Silicon-doped crystals that contain gallium: calculated substitution energy and density of states near the Fermi level

The table below lists the substitution energy and density of states near the Fermi level of 8 silicon-doped crystals that contain gallium. All values were calculated with PBEsol in GPAW 26.7.0.

```
crystal    crystal structure                      defect  substitution energy (eV)  DOS within 0.4 eV of the Fermi level (states/eV per atom)
Cr3Ga                  Pm-3n  Si-doped, cell of 32 atoms                     −1.30                                                        0.7
Zr2Ga                 I4/mcm  Si-doped, cell of 24 atoms                     −1.05                                                        0.9
Nb3Ga                  Pm-3n  Si-doped, cell of 32 atoms                     −0.81                                                        1.2
LiGaPdCl6              P-31c  Si-doped, cell of 36 atoms                     −0.01                                                        0.5
Al7Ga                   Cmmm  Si-doped, cell of 32 atoms                      0.26                                                        0.4
CaGaGe              P6_3/mmc  Si-doped, cell of 36 atoms                      0.28                                                        0.2
Al3Ga                   Cmmm  Si-doped, cell of 32 atoms                      0.42                                                        0.4
LiGaAg2              Heusler  Si-doped, cell of 32 atoms                      0.46                                                        0.3
```

The substitution energy ranged from −1.30 eV for Si-doped Cr3Ga to 0.46 eV for Si-doped LiGaAg2. On the whole, the density of states near the Fermi level decreased as the substitution energy increased, so that crystals with a higher substitution energy mostly had a lower density of states near the Fermi level. This did not hold for Si-doped Nb3Ga and Si-doped Cr3Ga. The substitution energy of Si-doped Nb3Ga, −0.81 eV, exceeded that of Si-doped Cr3Ga, −1.30 eV, but the density of states near the Fermi level of Si-doped Nb3Ga was higher, at 1.2 states/eV per atom against 0.7 states/eV per atom.

The defect energies were calculated for neutral defects, with atoms exchanged against the pure elements.